Computed density of states near the Fermi level, degree of spin polarisation near the Fermi level and net spin moment per atom for a set of crystals that contain manganese

For 8 crystals that contain manganese I computed the density of states near the Fermi level, degree of spin polarisation near the Fermi level and net spin moment per atom with rVV10 in VASP 6.6.1. The table gives the results. The crystal structures had been relaxed with PBEsol before these calculations. The mean atomic mass is taken from the formula and is not an output of the calculations.

| crystal | structure | mean atomic mass (u) | DOS within 0.2 eV of the Fermi level (states/eV per atom) | degree of spin polarisation (%) | net moment per atom (μB) |
|---|---|---|---|---|---|
| MnAlGe | P4/nmm | 51.52 | 0.488 | 55.67 | 0.573 |
| MnAl2Ir | P4/mmm | 75.28 | 0.517 | 66.52 | 0.371 |
| MnAl2Ni | P4/mmm | 41.90 | 0.546 | 47.53 | 0.228 |
| MnAl | P4/mmm | 40.96 | 0.553 | 37.58 | 1.093 |
| BaMnAu2 | P4/mmm | 146.55 | 0.642 | 42.32 | 1.032 |
| MnAl2Co | P4/mmm | 41.96 | 0.647 | 62.22 | 0.360 |
| MnFe2Ni2Pt3 | Pmmm | 108.66 | 0.890 | 22.58 | 1.395 |
| MnFe2Co3Ni2 | Pmmm | 57.60 | 1.085 | 3.10 | 1.677 |

Broadly, the density of states near the Fermi level falls as the degree of spin polarisation near the Fermi level rises across the table, though not in every case. An exception to this tendency: MnAl2Co has a degree of spin polarisation near the Fermi level of 62.22 %, above the 47.53 % of MnAl2Ni, but its density of states near the Fermi level (0.647 states/eV per atom) is higher than that of MnAl2Ni (0.546 states/eV per atom). The 5 crystals that contain aluminium have a mean density of states near the Fermi level of 0.550 states/eV per atom, the others one of 0.872 states/eV per atom. MnFe2Co3Ni2 has the highest density of states near the Fermi level in the table (1.085 states/eV per atom), and MnAlGe has the lowest density of states near the Fermi level (0.488 states/eV per atom).